The table lists the density, volume per atom and formation energy of 15 crystals of space group P2/m that contain molybdenum, calculated with MACE-MPA-0 in MACE. The column of mean atomic mass depends only on the formula of each crystal, not on the calculations.

```
crystal	density (g/cm³)	volume per atom (Å³)	formation energy (eV/atom)	mean atomic mass (u)
TiNi2MoSi4	5.9	13.216	-0.4197	46.7
RuMoTe2Se2	7.8	21.715	-0.2401	101.7
TiMo3N4	8.2	9.958	-0.6567	49.0
ZrMo3N4	8.5	10.671	-0.5609	54.4
FeMo3N4	8.7	9.569	-0.2972	50.0
IrMoTe2Se2	8.8	22.140	-0.2212	116.9
TaMoAs4	9.0	17.660	-0.3631	96.1
NbMo	9.3	16.880	-0.0589	94.4
NbMo3	9.7	16.275	-0.0699	95.2
NiMo3	9.9	14.540	0.1166	86.6
ZrTa2Mo3C6	10.1	11.124	-0.2952	67.8
AgMo5	10.1	16.045	0.2468	97.9
HfMo3N4	10.2	10.586	-0.5871	65.3
TaMo3	11.9	16.309	-0.0916	117.2
TaW2Mo	16.2	16.487	-0.0847	161.1
```

The volume per atom is largest for IrMoTe2Se2, at 22.140 Å³, and smallest for FeMo3N4, at 9.569 Å³. Crystals with a larger volume per atom generally have a higher mean atomic mass as well. TiNi2MoSi4 and HfMo3N4 are one exception. TiNi2MoSi4 has the larger volume per atom of the two, 13.216 Å³ compared with 10.586 Å³, while its mean atomic mass, 46.7 u, is lower than that of HfMo3N4, 65.3 u. In addition, RuMoTe2Se2 has a larger volume per atom than TaW2Mo (21.715 Å³ and 16.487 Å³, respectively) but a lower mean atomic mass (101.7 u and 161.1 u, respectively), which constitutes a further exception. The series TiMo3N4 9.958 Å³, ZrMo3N4 10.671 Å³, HfMo3N4 10.586 Å³ replaces one element by heavier members of its group, but the volume per atom changes direction along it.